Crystals of space group Cm: calculated minimum direct gap and effective electron mass

Using GPAW 26.7.0 at the GLLB-SC level, I obtained the minimum direct gap and effective electron mass for 19 crystals of space group Cm, as tabulated below. All structures were relaxed with r2SCAN prior to the calculations reported here. The column of mean atomic masses reflects only the composition given by each formula, not the calculations.

| crystal | minimum direct gap (eV) | electron mass (mₑ) | mean atomic mass (u) |
|---|---|---|---|
| Zn2BeHg3Te6 | 0.54 | 0.04 | 126 |
| ZnCd3Te2Se2 | 1.11 | 0.09 | 102 |
| Ga2AsP | 1.87 | 0.09 | 61 |
| CdHgS2 | 1.10 | 0.10 | 94 |
| Cd2SeS | 1.76 | 0.13 | 84 |
| Al5GaSb6 | 1.49 | 0.14 | 78 |
| Cd5HgS6 | 1.83 | 0.14 | 80 |
| MgCd5SeS5 | 2.54 | 0.19 | 69 |
| Ge2Bi2Se5 | 0.97 | 0.20 | 106 |
| Mg3ZnCd2Se3S3 | 3.22 | 0.21 | 58 |
| Ge5Te4S | 1.05 | 0.25 | 91 |
| Al2GaInSe6 | 2.51 | 0.31 | 71 |
| Cd5PbS6 | 2.62 | 0.33 | 80 |
| ScAl3N4 | 5.95 | 0.34 | 23 |
| Zr2Hf2SeS7 | 1.37 | 0.37 | 70 |
| Al3B5N8 | 5.58 | 0.43 | 15 |
| BaMgI2F2 | 4.99 | 0.83 | 76 |
| Zr2HfGeO8 | 6.44 | 0.98 | 47 |
| ZrHf2TiO8 | 5.35 | 1.62 | 52 |

The minimum direct gap ranges from 0.54 eV for Zn2BeHg3Te6 to 6.44 eV for Zr2HfGeO8. As a rule, though not without exceptions, the crystals with a higher mean atomic mass are those whose minimum direct gap is smaller. Compare Cd5PbS6 and Zr2Hf2SeS7. The mean atomic mass of Cd5PbS6 is higher (80 u against 70 u), but its minimum direct gap is larger (2.62 eV against 1.37 eV), contrary to the tendency. Averaged over the 3 crystals that contain tellurium, the minimum direct gap is 0.90 eV. The remaining crystals average 3.10 eV.